# Computed band gaps for a set of crystals that contain fluorine

For 8 crystals that contain fluorine, the band gaps were determined by calculation. The method was WC and the code was Elk 10.4.9. The calculations employ structures relaxed in advance with PBEsol. Unlike the other columns, the mean atomic mass is determined by the formula and not by calculation.

```
crystal                    mean atomic mass (u)  band gap (eV)
CaF2 (fluorite)                            26.0            7.3
CsSrF3 (cubic perovskite)                  55.5            6.4
Dy2CF2 (P-3m1)                             75.0            0.0
ZnPtF6 (R-3)                               46.8            2.2
Ag2PtF6 (P-3m1)                            58.3            1.8
K2PtF6 (P-3m1)                             43.0            2.6
CdF2 (fluorite)                            50.1            2.9
CsHgF3 (cubic perovskite)                  78.1            0.5
```

Of the crystals considered, CaF2 has the largest band gap, at 7.3 eV, whereas Dy2CF2 has the smallest, at 0.0 eV. In broad terms, the mean atomic mass tends to be lower where the band gap is larger. Comparing CsSrF3 with ZnPtF6 illustrates a departure from the trend. With a band gap of 6.4 eV against 2.2 eV, CsSrF3 might be expected to follow the pattern, yet its mean atomic mass of 55.5 u is higher than the 46.8 u found for ZnPtF6.